Calculated transverse speed of sound and elastic constant C33 across crystals of four elements

Listed below are 19 crystals of four elements, each with its transverse speed of sound and elastic constant C33 as calculated with MACE-MPA-0+D3(BJ) in MACE 0.3.16.

| crystal | transverse speed of sound (km/s) | C33 (GPa) |
|---|---|---|
| LaScAl2O6 (P-3m1) | 3.7 | 268 |
| Hg2GeSnP4 (I-4) | 1.9 | 95 |
| AlGaPN (P3m1) | 3.3 | 198 |
| BaHfAs2O8 (P-3m1) | 2.7 | 80 |
| In4As2PN (I-4) | 2.1 | 98 |
| Zn2Cd4SeS5 (P3m1) | 1.8 | 107 |
| CsCdP3O6 (R3) | 2.0 | 118 |
| MgZnCdSe3 (P3m1) | 1.9 | 89 |
| YSc2Al2N5 (R3m) | 5.3 | 423 |
| ScAlInN3 (P3m1) | 4.5 | 421 |
| Zn3Be2HgS6 (P3m1) | 2.5 | 169 |
| AlGaCu2O4 (P-3m1) | 3.4 | 485 |
| Zn3Cd2Se2S3 (R3m) | 2.1 | 116 |
| Ba2Ti3PbO9 (P-3m1) | 3.9 | 335 |
| Ca2ScBiO6 (R-3) | 3.5 | 163 |
| Li2HfTeO6 (R3) | 3.8 | 240 |
| ScNbGe2O8 (I-4m2) | 3.8 | 438 |
| Al2GaIn4P7 (R3m) | 2.9 | 150 |
| Sc2Zn2CdO6 (R3m) | 2.6 | 218 |

At the top of the range in transverse speed of sound stands YSc2Al2N5 with 5.3 km/s, while Zn2Cd4SeS5, with 1.8 km/s, sits at the bottom. Broadly, the transverse speed of sound and the elastic constant C33 move in the same direction: the higher the one, the higher the other, with some exceptions. An exception appears with BaHfAs2O8 and CsCdP3O6. Although BaHfAs2O8 has the higher transverse speed of sound (2.7 km/s against 2.0 km/s), its elastic constant C33 of 80 GPa is lower than the 118 GPa of CsCdP3O6. Among the 3 crystals that contain selenium, the mean transverse speed of sound is 1.9 km/s, compared with 3.2 km/s for the remaining ones.